### Crystals that contain titanium: effective electron mass and density

The following table gives effective electron mass and density for 10 crystals that contain titanium, as calculated by SIESTA 5.4.2 at the vdW-DF-C09 level.

```
crystal	structure	electron mass (mₑ)	density (g/cm³)
TiGe2O6	C2/c	1.408	4.15
Ca2TiGeN4	I-4	1.019	3.91
SrTi2SnO6	P4/mmm	0.588	5.54
BaSrZrTiO6	Pmm2	0.585	5.69
BaTiO3	Amm2	0.653	6.07
BaTiO3	cubic perovskite	0.560	6.13
Sr2TiSnO6	Fm-3m	0.455	5.70
Ba2TiSnO6	Fm-3m	0.448	6.64
Ti2GeO6	C222	2.977	2.62
SrTiO3	cubic perovskite	0.536	5.13
```

The largest value of density belongs to Ba2TiSnO6 (6.64 g/cm³), the smallest to Ti2GeO6 (2.62 g/cm³). In most cases, the larger the effective electron mass, the lower the density.

BaTiO3 (Amm2) departs from the tendency relative to SrTiO3: effective electron mass 0.653 mₑ against 0.536 mₑ, density 6.07 g/cm³ against 5.13 g/cm³. Its density is thus higher although its effective electron mass is larger. Mean density: 3.56 g/cm³ for the 3 crystals that contain germanium, 5.84 g/cm³ for the rest.